For this report I calculated the band gap, electron affinity and ionisation energy of 13 films with (100) faces, using PBE in CP2K 2026.2, and the results are gathered in the table below.

\begin{tabular}{lrrrrr}
\hline
crystal & crystal structure & film & band gap (eV) & electron affinity (eV) & ionisation energy (eV) \\
\hline
AlPO4(100) & I-4 & 10.2 Å & 3.8 & 4.539 & 8.36 \\
SiGeN2O(100) & P2\_1 & 4.8 Å & 2.7 & 4.384 & 7.04 \\
LiP5(100) & Pna2\_1 & 5.2 Å & 0.7 & 4.049 & 4.72 \\
In5As2P3(100) & Imm2 & 8.6 Å & 1.1 & 3.987 & 5.05 \\
Si2Sn(100) & C2/m & 6.2 Å, H-capped & 1.2 & 3.704 & 4.88 \\
MgZnO2(100) & Pmn2\_1 & 5.0 Å & 2.2 & 3.577 & 5.74 \\
MgSiO3(100) & C2/m & 18.9 Å & 4.4 & 3.531 & 7.90 \\
ZrSe2(100) & Pca2\_1 & 13.3 Å & 0.9 & 3.318 & 4.19 \\
Si2Ge3Sn(100) & I-4m2 & 8.2 Å, H-capped & 0.9 & 3.229 & 4.12 \\
ScPO4(100) & I-4 & 5.7 Å & 4.7 & 3.209 & 7.89 \\
MgSiN2(100) & Pna2\_1 & 8.0 Å & 2.1 & 2.752 & 4.85 \\
SrI2(100) & Pnma & 6.3 Å & 4.0 & 2.262 & 6.27 \\
Cs3Na6B3S2O7(100) & – & 9 Å, S at the surface & 1.6 & 1.677 & 3.32 \\
\hline
\end{tabular}

Crystals whose ionisation energy is higher mostly turn out to have a larger band gap as well. One exception concerns LiP5(100) and Cs3Na6B3S2O7(100). The ionisation energy is higher for LiP5(100) (4.72 eV) than for Cs3Na6B3S2O7(100) (3.32 eV), while the band gap of LiP5(100), at 0.7 eV, is smaller than that of Cs3Na6B3S2O7(100), at 1.6 eV.

ScPO4(100) comes out with the largest band gap in the table, 4.7 eV, whilst LiP5(100) has the smallest band gap, 0.7 eV. For the 6 crystals that contain oxygen, the average band gap comes to 3.2 eV, against 1.6 eV for the remaining crystals.